Below are 7 crystals that contain iodine with their Debye temperature, elastic constant C33 and longitudinal speed of sound. All values were calculated with PBEsol in VASP.

| crystal | structure | elastic Debye temperature (K) | C33 (GPa) | longitudinal speed of sound (km/s) |
|---|---|---|---|---|
| AgBiPI | R3m | 145.0 | 64 | 3.044 |
| Na2AgI3 | P-3m1 | 151.3 | 33 | 2.752 |
| CsGeI2Br | P4/mmm | 165.1 | 53 | 2.933 |
| CsGeI2F | P4/mmm | 184.5 | 73 | 3.177 |
| MgZnPI | P3m1 | 192.4 | 42 | 3.519 |
| LuBi2IO4 | P4/mmm | 276.4 | 88 | 3.824 |
| Sc3C2I | P-3m1 | 495.8 | 172 | 6.401 |

In most cases a higher longitudinal speed of sound goes with a higher elastic constant C33, although there are exceptions. MgZnPI has a higher longitudinal speed of sound than AgBiPI (3.519 km/s against 3.044 km/s), but its elastic constant C33, 42 GPa, is lower than that of AgBiPI, 64 GPa.